Below are the distance to the site's neighbours, maximum gap near the Fermi level and change in volume per atom of 11 point defects in crystals that contain silicon, each calculated with PBEsol using VASP.

\begin{tabular}{lrrrrr}
\hline
crystal & crystal structure & defect & mean distance to neighbours (Å) & max. gap near the Fermi level (eV) & change in volume (\%) \\
\hline
Si2GeN4 & Cc & Sb-doped, cell of 28 atoms & 2.10 & 1.3 & 4.85 \\
HfSiSn2O8 & Cmmm & P-doped, cell of 24 atoms & 2.26 & 0.6 & 3.89 \\
TiSiO4 & Cmmm & 25\% Al & 1.91 & 1.3 & 1.66 \\
Ni2SiO4 & spinel & 25\% Ga & 1.87 & 0.4 & 1.50 \\
MgSiN2 & R3m & 7.14\% C & 1.72 & 0.6 & 0.90 \\
KLaSiS4 & P2\_1/m & 6.25\% Cl & 2.25 & 2.5 & 0.62 \\
SiCO4 & I4\_1md & 25\% Ga & 1.74 & 2.2 & -0.59 \\
Si9Ge & R3m & 3.7\% P & 2.37 & 0.4 & -0.71 \\
Si3SnC4 & Amm2 & N-doped, cell of 32 atoms & 1.98 & 0.9 & -0.74 \\
Si5SnC6 & Pm & P-doped, cell of 24 atoms & 1.85 & 0.7 & -0.94 \\
ZrSiC2 & R3m & Nb-doped, cell of 28 atoms & 2.05 & 1.1 & -1.20 \\
\hline
\end{tabular}

MgSiN2 with 7.14% C and SiCO4 with 25% Ga share almost the same distance to the site's neighbours, at 1.72 Å and 1.74 Å, but their maximum gap near the Fermi level differs, 0.6 eV for MgSiN2 with 7.14% C and 2.2 eV for SiCO4 with 25% Ga. There is no evident trend connecting the distance to the site's neighbours with the maximum gap near the Fermi level in these data.